Results for crystals that contain iron: formation energy and mean nearest-neighbour distance

For 13 crystals that contain iron, the formation energy and mean nearest-neighbour distance were calculated with PBEsol. The calculations were performed with Quantum ESPRESSO, and the results are collected in the table.

```
crystal     structure  formation energy (eV/atom)  mean nearest-neighbour distance (Å)
Nb3Fe           Fm-3m                     −0.0063                                 2.72
FePt           P4/mmm                     −0.2222                                 2.66
FeNiPdPt         Pmmm                     −0.1372                                 2.62
FeNiPdPt         Pmm2                     −0.1347                                 2.60
MnFe2Pt         P-6m2                      0.1558                                 2.59
Mn3Fe5           Cmm2                      0.0495                                 2.39
MnFe2Co          P3m1                      0.0082                                 2.38
V12FeCoNi2       Fm-3                     −0.1980                                 2.35
Fe3RuSi4           R3                     −0.6030                                 2.28
FeNiB            Ima2                     −0.2931                                 2.11
CaFe2S2O         Pmmn                     −1.1934                                 2.07
Sr2MnFeO6       Fm-3m                     −2.2248                                 2.05
MgFeF4           Cmmm                     −2.6844                                 1.99
```

Where the formation energy is higher, the mean nearest-neighbour distance is mostly larger too. This trend is not followed by MnFe2Co and FePt. For MnFe2Co, the formation energy is 0.0082 eV/atom and the mean nearest-neighbour distance is 2.38 Å, while for FePt they are −0.2222 eV/atom and 2.66 Å. Thus the formation energy of MnFe2Co is higher, but its mean nearest-neighbour distance is smaller. Another deviation is observed for MnFe2Pt and Nb3Fe. The higher formation energy is obtained for MnFe2Pt (0.1558 eV/atom, against −0.0063 eV/atom for Nb3Fe), but the mean nearest-neighbour distance of MnFe2Pt, 2.59 Å, is smaller than the value of 2.72 Å obtained for Nb3Fe. The formation energy is highest for MnFe2Pt (0.1558 eV/atom) and lowest for MgFeF4 (−2.6844 eV/atom).